Calculations with PBE in Quantum ESPRESSO gave the bulk modulus, mean nearest-neighbour distance and density of 6 crystals of space group Pm-3m that contain tin. The table shows the results. The formula alone gives the mean atomic mass. No calculation is needed for it.

```
crystal   bulk modulus (GPa)  mean nearest-neighbour distance (Å)  density (g/cm³)  mean atomic mass (u)
SnPb3Te4                  40                               3.2633            7.471                 156.3
Sn3PbTe4                  41                               3.2242            6.649                 134.2
Sn                        46                               3.0858            6.708                 118.7
Sn4Se3S                   52                               3.0027            5.703                  93.0
SnPb3O                    53                               2.7553            9.529                 151.3
Ca3SnO                    57                               2.6217            3.729                  51.0
```

SnPb3O has the highest density in the table, 9.529 g/cm³. Ca3SnO has the lowest, 3.729 g/cm³. Crystals with a higher density mostly have a higher mean atomic mass as well.

Sn and Sn3PbTe4 break the pattern. The density is 6.708 g/cm³ for Sn and 6.649 g/cm³ for Sn3PbTe4. The mean atomic mass is 118.7 u for Sn and 134.2 u for Sn3PbTe4, so that of Sn is lower. Crystals that contain lead number 3. On average their density is 7.883 g/cm³, against 5.380 g/cm³ for the others. PBE usually gives volumes slightly larger than measured. Densities therefore come out slightly too low.